The net spin moment per atom and density of states near the Fermi level of films with (001) faces, as calculated

Below, the net spin moment per atom and density of states near the Fermi level are listed for 11 films with (001) faces. These values were obtained from calculations with LDA (VWN) in FLEUR. Structural relaxation had been carried out beforehand with PBEsol.

\begin{tabular}{lrrrr}
\hline
crystal & crystal structure & film & net moment per atom (μB) & DOS within 0.2 eV of the Fermi level (states/eV per atom) \\
\hline
Fe2MoB4(001) & Immm & 18.8 Å & 0.254 & 0.6 \\
AlCo2Cu(001) & – & 8 Å, Al at the surface & 0.537 & 1.1 \\
AlInCo4Cu2(001) & – & 8 Å, In at the surface & 0.587 & 1.1 \\
FeB(001) & Pnma & 9.9 Å & 0.726 & 0.8 \\
FeNi2Ru(001) & – & 8 Å, Ru at the surface & 1.005 & 1.4 \\
Co3AgPd(001) & – & 8 Å, Ag at the surface & 1.114 & 1.2 \\
Co3Rh(001) & – & 14 Å, Rh at the surface & 1.221 & 1.5 \\
Co(001) & – & 14 Å, Co at the surface & 1.615 & 1.2 \\
FeNi(001) & – & 9 Å, Fe at the surface & 1.643 & 0.8 \\
FeCo3(001) & – & 14 Å, Fe at the surface & 1.837 & 1.2 \\
MnS(001) & rock salt & 12.4 Å & 2.002 & 0.7 \\
\hline
\end{tabular}

When the crystals are compared by density of states near the Fermi level and by net spin moment per atom, no clear connection between the two is found. The 6 crystals that contain cobalt have a mean density of states near the Fermi level of 1.2 states/eV per atom, and the others one of 0.9 states/eV per atom. The density of states near the Fermi level is highest for Co3Rh(001) (1.5 states/eV per atom) and lowest for Fe2MoB4(001) (0.6 states/eV per atom).